We use the unnamed code with HSEsol to calculate the minimum optical phonon frequency and band gap of 9 crystals of four elements. The table shows the results.

```
crystal               min. optical phonon at Γ (cm⁻¹)  band gap (eV)
NaGa2AgTe4 (I-4)                                27.02          1.627
Ca2ScRuO6 (Fm-3m)                             -224.65          1.639
Sr2ScRuO6 (Fm-3m)                             -130.14          1.686
Ba2ScRuO6 (Fm-3m)                              124.10          1.726
LiAl2AgTe4 (I-4)                                41.49          2.764
LiAl2AgSe4 (I-4)                                49.83          3.134
LiGaSeS (I2_12_12_1)                            88.85          3.688
LiAl2AgS4 (I-4)                                 70.26          3.897
CuBC4N4 (P-43m)                                 87.47          4.879
```

Crystals with a larger band gap tend to have a higher minimum optical phonon frequency as well. Compared with Ba2ScRuO6, LiAl2AgS4 goes against the trend. It has a larger band gap, 3.897 eV instead of 1.726 eV, and still its minimum optical phonon frequency of 70.26 cm⁻¹ is lower than the 124.10 cm⁻¹ of Ba2ScRuO6. A minus sign in front of a phonon frequency in this table marks an imaginary frequency, and this means the structure is not stable in this form. Some of these crystals exist only on paper, and calculations like these do not reveal whether all of them can be made.